The table below lists formation energy and net spin moment per atom outside the frozen 4f shells for 12 crystals of space group Amm2, all calculated with PBE+U in VASP 6.6.1.

| crystal | formation energy (eV/atom) | net moment per atom, without frozen 4f (μB) |
|---|---|---|
| TbFe2SnO6 | -2.154 | 0.00 |
| Gd2Er3Sn2P | -0.781 | 0.00 |
| Ca2TmMn4O8 | -2.481 | 0.02 |
| SrSm3Ni2O8 | -2.842 | 0.21 |
| BaPr3Ni2O8 | -2.783 | 0.21 |
| SrNd3Ni2O8 | -2.831 | 0.21 |
| Ba3SmV2O8 | -3.038 | 0.21 |
| Sr3DyMn2O8 | -2.875 | 0.50 |
| Sr3NdMn2O8 | -2.876 | 0.50 |
| GdHo2Fe2Ge7 | -0.535 | 0.59 |
| Sr3PrMn4O12 | -2.610 | 0.65 |
| Eu5Dy5Ge6 | -0.638 | 2.28 |

Looking at the formation energy, GdHo2Fe2Ge7 sits at the top with -0.535 eV/atom, while Ba3SmV2O8 is at the bottom with -3.038 eV/atom. The formation energy and the net spin moment per atom outside the frozen 4f shells appear to vary independently across this table. Averaged over the 9 crystals that contain oxygen, the formation energy is -2.721 eV/atom, compared with -0.651 eV/atom for the rest.